# Calculated values of maximum gap near the Fermi level, change in volume per atom and distance to the site's neighbours for a set of antimony-doped crystals

The table below lists the maximum gap near the Fermi level, change in volume per atom and distance to the site's neighbours of 10 antimony-doped crystals, all calculated with PBE in GPAW.

| crystal | crystal structure | defect | max. gap near the Fermi level (eV) | change in volume (%) | mean distance to neighbours (Å) |
|---|---|---|---|---|---|
| CdTe | zinc blende | Sb-doped, cell of 32 atoms | 0.5 | -0.2 | 2.7785 |
| Si3Ge | P-3m1 | Sb-doped, cell of 32 atoms | 0.2 | 1.4 | 2.5855 |
| Ba2NaLiAs2 | P-62m | Sb-doped, cell of 36 atoms | 0.7 | 1.5 | 3.4157 |
| Si4Ge | R3m | Sb-doped, cell of 30 atoms | 0.5 | 1.7 | 2.6048 |
| SiC | I-4m2 | Sb-doped, +0.5% biaxial strain in the (001) plane, cell of 32 atoms | 1.3 | 1.7 | 2.0838 |
| SiGe | C2/c | Sb-doped, cell of 32 atoms | 0.5 | 2.5 | 2.6300 |
| CdF2 | fluorite | Sb-doped, cell of 24 atoms | 2.5 | 3.5 | 2.3289 |
| CaCdF4 | Pmmn | Sb-doped, cell of 24 atoms | 3.0 | 3.7 | 2.3489 |
| Mg2SiSnN4 | I-4 | Sb-doped, cell of 32 atoms | 1.5 | 4.3 | 2.0332 |
| Si5GeN8 | R-3m | Sb-doped, cell of 28 atoms | 1.9 | 5.1 | 2.0708 |

The distance to the site's neighbours spans from 2.0332 Å for Sb-doped Mg2SiSnN4 up to 3.4157 Å for Sb-doped Ba2NaLiAs2. Looking at change in volume per atom and distance to the site's neighbours side by side, most crystals with a larger change in volume per atom show a smaller distance to the site's neighbours. The trend does not hold for Sb-doped SiGe and Sb-doped Si3Ge. Sb-doped SiGe has a larger change in volume per atom than Sb-doped Si3Ge (2.5 % and 1.4 %). Its distance to the site's neighbours of 2.6300 Å is still larger than the 2.5855 Å of Sb-doped Si3Ge. The mean distance to the site's neighbours is 2.3347 Å for the 6 crystals that contain silicon and 2.7180 Å for all the others.